Listed below are the outward shift of the neighbours, defect formation energy and maximum shift of a host atom of 12 copper vacancies, each computed at the MACE-MPA-0 level with MACE.

```
crystal     crystal structure                                               defect  mean outward shift of neighbours (Å)  defect formation energy (eV)  max. shift of a host atom (Å)
CdCu3O4                  P3m1           Cu vacancy (site 3 of 3), cell of 31 atoms                                  0.36                          1.53                            0.7
Cu2H                     R-3m                         Cu vacancy, cell of 35 atoms                                  0.03                          0.47                            0.2
Na2TiCuS4               P-6m2                         Cu vacancy, cell of 31 atoms                                  0.16                          0.83                            0.2
Cu2HgSnSe4              I-42m                         Cu vacancy, cell of 31 atoms                                 -0.08                          0.34                            0.1
Al2CuAg                  P2/m                         Cu vacancy, cell of 31 atoms                                  0.00                          0.61                            0.1
Cu6AsP                 P4/mmm  Cu vacancy (next to 8 Cu and 4 P), cell of 31 atoms                                 -0.06                          0.10                            0.1
Zn2InCuSe4              I-42m                         Cu vacancy, cell of 31 atoms                                 -0.08                          0.33                            0.1
MgZrCu2C2              P4/mmm                         Cu vacancy, cell of 23 atoms                                  0.02                          1.43                            0.1
CuScO2                   R-3m                         Cu vacancy, cell of 27 atoms                                  0.07                          0.81                            0.1
Al3CoCu2               P4/mmm                         Cu vacancy, cell of 23 atoms                                 -0.04                          0.42                            0.1
Al2Cu                    Cmcm                         Cu vacancy, cell of 35 atoms                                 -0.02                          0.43                            0.1
Cu3Ge                   P-6m2         Cu vacancy (next to 12 Cu), cell of 35 atoms                                 -0.02                          1.26                            0.1
```

A tendency was seen for the defect formation energy to be higher in crystals with a larger outward shift of the neighbours. The trend was broken by the Cu vacancy in Cu2H and the Cu vacancy in Cu3Ge: although the outward shift of the neighbours was larger for the Cu vacancy in Cu2H (0.03 Å) than for the Cu vacancy in Cu3Ge (-0.02 Å), the defect formation energy of the Cu vacancy in Cu2H was lower, at 0.47 eV against 1.26 eV. The defects were treated as neutral. Their energies were taken relative to the pure elements as the reservoir for added or removed atoms.